Gallium vacancies: calculated maximum shift of a host atom, outward shift of the neighbours, gap between filled and empty levels and maximum atomic spin moment

For 14 gallium vacancies, the table reports maximum shift of a host atom, outward shift of the neighbours, gap between filled and empty levels and maximum atomic spin moment. All entries come from r2SCAN calculations run in the unnamed code.

\begin{tabular}{lrrrrrr}
\hline
crystal & crystal structure & defect & max. shift of a host atom (Å) & mean outward shift of neighbours (Å) & gap between filled and empty levels (eV) & max. spin moment of an atom (μB) \\
\hline
InGaZnO4 & R3m & Ga vacancy, cell of 27 atoms & 0.4 & 0.173 & 0.00 & 0.37 \\
GaInSe2 & – & Ga vacancy, sheet, cell of 47 atoms & 1.0 & -0.264 & 0.00 & 0.10 \\
GaInS3 & R3c & Ga vacancy, cell of 39 atoms & 0.2 & 0.116 & 0.00 & 0.21 \\
ZnGa2O4 & spinel & Ga vacancy, cell of 27 atoms & 0.2 & 0.183 & 0.00 & 0.41 \\
Ti3Ga & P6\_3/mmc & Ga vacancy, cell of 23 atoms & 0.1 & 0.023 & 0.00 & 0.54 \\
Ga2CdSe4 & I-4 & Ga vacancy (site 1 of 2), cell of 34 atoms & 0.8 & -0.507 & 0.00 & 0.13 \\
Al2Ga3InN6 & Cm & Ga vacancy (site 3 of 3), cell of 35 atoms & 0.3 & 0.241 & 0.07 & 0.53 \\
Ga2Se2S & Imm2 & Ga vacancy, cell of 44 atoms & 1.4 & -0.269 & 0.20 & 0.33 \\
GaInN2 & P-4m2 & Ga vacancy, −0.5\% biaxial strain in the (001) plane, cell of 31 atoms & 0.3 & 0.330 & 0.35 & 0.49 \\
GaAlN2 & Cm & Ga vacancy (site 1 of 3), cell of 35 atoms & 0.2 & 0.156 & 0.44 & 0.51 \\
AlGa2N3 & P6\_3mc & Ga vacancy (site 2 of 2), cell of 47 atoms & 0.2 & 0.174 & 0.57 & 0.56 \\
Ga2O3 & C2/m & Ga vacancy (4-fold site), cell of 29 atoms & 0.1 & 0.058 & 0.60 & 0.77 \\
Ga3AlN4 & P3m1 & Ga vacancy (site 2 of 3), cell of 31 atoms & 0.2 & 0.186 & 0.62 & 0.58 \\
Ga4CdO7 & C2/c & Ga vacancy (site 2 of 2), cell of 23 atoms & 0.5 & 0.180 & 1.02 & 0.79 \\
\hline
\end{tabular}

Splitting the table, the 5 crystals that contain indium average 0.08 eV in gap between filled and empty levels, while the others average 0.38 eV. Across the table, gap between filled and empty levels mostly increases along with maximum atomic spin moment, so a larger maximum atomic spin moment tends to mean a larger gap between filled and empty levels. The Ga vacancy in Ti3Ga and the Ga vacancy in Ga2Se2S run against this tendency: the Ga vacancy in Ti3Ga has the larger maximum atomic spin moment of the two (0.54 μB against 0.33 μB), yet its gap between filled and empty levels is smaller (0.00 eV against 0.20 eV).